**Computed effective hole mass and minimum optical phonon frequency for a set of crystals of space group P-6m2**

For each of 11 crystals of space group P-6m2, the workflow calculated the effective hole mass and minimum optical phonon frequency with PBE, using GPAW. The results are collected in the following table.

```
crystal	hole mass (mₑ)	min. optical phonon at Γ (cm⁻¹)
Tl3ICl2	0.4	19.2
CaPbO2	0.8	82.0
Ba3Te2Se	0.5	38.7
La2Se2S	0.4	-52.6
Ca3Te2Se	0.5	54.8
Na3BrCl2	1.2	53.5
BaCaO2	0.9	113.5
SrCaO2	0.8	135.6
Y2MgTe4	0.7	30.3
Tl3Br2Cl	0.4	18.0
Y2Se2S	0.3	-40.3
```

Of the crystals in the table, SrCaO2 has the highest minimum optical phonon frequency, at 135.6 cm⁻¹, and La2Se2S the lowest minimum optical phonon frequency, at -52.6 cm⁻¹. For most pairs of crystals in the table, the one whose minimum optical phonon frequency is higher also has the larger effective hole mass. The comparison between SrCaO2 and Na3BrCl2 departs from this pattern, since SrCaO2 has the higher minimum optical phonon frequency, 135.6 cm⁻¹ against 53.5 cm⁻¹, while its effective hole mass is smaller, 0.8 mₑ against 1.2 mₑ. Averaged over the 3 crystals that contain oxygen, the minimum optical phonon frequency is 110.4 cm⁻¹. For the rest of the table the mean is 15.2 cm⁻¹. The phonon frequencies are tabulated with imaginary values shown as negative, and a structure with any such value is not stable in the form that was calculated.